**Computed values of effective electron mass, elastic constant C12 and shear modulus in crystals that contain zinc**

VASP was used with PBEsol to calculate effective electron mass, elastic constant C12 and shear modulus. The calculations cover 12 crystals that contain zinc. The table below gives the results.

\begin{tabular}{lrrrr}
\hline
crystal & structure & electron mass (mₑ) & C12 (GPa) & shear modulus (GPa) \\
\hline
CsZnAs & P-6m2 & 0.050 & 27.80 & 21.62 \\
ZnCdTe2 & R3m & 0.068 & 31.78 & 17.82 \\
MgZnPI & P3m1 & 0.186 & 39.14 & 11.25 \\
Zn2Cd4Se3S3 & P3m1 & 0.092 & 47.32 & 19.09 \\
ZnCS3 & R-3c & 0.380 & 56.75 & 27.21 \\
Mg4ZnO5 & I4/mmm & 0.344 & 63.86 & 113.49 \\
ZnCdC2N4 & R-3m & 0.689 & 75.53 & 23.86 \\
CaZnO2 & R3m & 0.258 & 80.08 & 16.03 \\
Mg4ZnO5 & I4/m & 0.325 & 92.93 & 113.21 \\
Mg3ZnGe2O8 & P-3m1 & 0.320 & 97.18 & 47.80 \\
ZnWPb2O6 & Fm-3m & 1.365 & 126.68 & 50.10 \\
ZnGeN2 & R-3m & 0.428 & 128.60 & 102.53 \\
\hline
\end{tabular}

The effective electron mass is largest for ZnWPb2O6 (1.365 mₑ) and smallest for CsZnAs (0.050 mₑ). As a rule, the effective electron mass is larger in crystals whose elastic constant C12 is higher. CaZnO2 and ZnCS3 are an example of an exception. Although the elastic constant C12 of CaZnO2 is higher, at 80.08 GPa against 56.75 GPa, its effective electron mass is smaller, at 0.258 mₑ against 0.380 mₑ. The comparison of Mg3ZnGe2O8 with ZnCdC2N4 gives another exception. Mg3ZnGe2O8 reaches the higher elastic constant C12 of the two, with 97.18 GPa for Mg3ZnGe2O8 and 75.53 GPa for ZnCdC2N4. For effective electron mass, the value of Mg3ZnGe2O8 is smaller, with 0.320 mₑ for Mg3ZnGe2O8 and 0.689 mₑ for ZnCdC2N4. The elastic constant C12 is almost equal for ZnWPb2O6 (126.68 GPa) and ZnGeN2 (128.60 GPa). The effective electron mass, however, is 1.365 mₑ for the first and 0.428 mₑ for the second.